# Computed shear modulus and bulk modulus for crystals of space group Pmm2 that contain arsenic

The table below lists the shear modulus and bulk modulus of 8 crystals of space group Pmm2 that contain arsenic, all calculated with PET-OMat-S in UPET 0.3.1.

| crystal | shear modulus (GPa) | bulk modulus (GPa) |
|---|---|---|
| GaInBiAs | 18.61 | 40 |
| AlGaInSbAs2 | 28.92 | 52 |
| Ga4SbAs3 | 35.33 | 54 |
| Al2SbAs | 33.28 | 56 |
| Al6Sb3AsP2 | 34.40 | 60 |
| Al2In2As3P | 32.51 | 60 |
| AlGa3SbAsP2 | 38.90 | 62 |
| InTlPt10AsP | 51.30 | 184 |

There is a general tendency for the shear modulus to be higher in crystals whose bulk modulus is higher. Al2In2As3P and Ga4SbAs3 go against this: Al2In2As3P has the higher bulk modulus of the two (60 GPa against 54 GPa), yet its shear modulus is lower (32.51 GPa against 35.33 GPa). Among the entries, InTlPt10AsP has the highest shear modulus at 51.30 GPa, while GaInBiAs has the lowest, at 18.61 GPa.